**Mean nearest-neighbour distance and surface energy of films with (110) faces**

For each of 16 films with (110) faces, the mean nearest-neighbour distance and surface energy were calculated with r2SCAN in VASP and entered in the table below.

| crystal | crystal structure | film | mean nearest-neighbour distance (Å) | surface energy (J/m²) |
|---|---|---|---|---|
| LaC2(110) | I4/mmm | 5.5 Å | 1.742 | 0.667 |
| CaB6(110) | Pm-3m | 5.8 Å | 1.838 | 3.048 |
| BaO2(110) | I4/mmm | 13.3 Å | 1.889 | 0.489 |
| HfSi2C3(110) | Cmc2_1 | 9.9 Å | 1.891 | 2.304 |
| ZrAlMoN3(110) | I4mm | 4.3 Å | 2.033 | 1.321 |
| TaC(110) | zinc blende | 17.0 Å | 2.059 | 2.377 |
| Nb2VCN2(110) | I4/mmm | 8.6 Å | 2.089 | 1.409 |
| MgTaN2(110) | P4/mmm | 10.9 Å | 2.112 | 1.310 |
| ZnSiP2(110) | I-42d | 5.7 Å | 2.225 | 1.010 |
| VCoSi(110) | half-Heusler | 11.4 Å | 2.277 | 2.951 |
| WSi2(110) | I4/mmm | 4.5 Å | 2.534 | 2.366 |
| LiGa2Ir(110) | Heusler | 8.5 Å | 2.552 | 1.074 |
| MgSnAs2(110) | I-42d | 6.5 Å | 2.577 | 0.694 |
| NbW4(110) | I4/mmm | 4.5 Å | 2.591 | 3.221 |
| AgInTe2(110) | I-42d | 4.5 Å | 2.722 | 0.258 |
| Cd(110) | I4/mmm | 13.6 Å | 2.917 | 0.335 |

The highest surface energy belongs to NbW4(110) (3.221 J/m²) and the lowest to AgInTe2(110) (0.258 J/m²). As far as this table goes, the surface energy does not follow the mean nearest-neighbour distance in any clear way. For MgSnAs2(110) and NbW4(110) the mean nearest-neighbour distance is nearly equal (2.577 Å, 2.591 Å), while the surface energy differs markedly (0.694 J/m², 3.221 J/m²).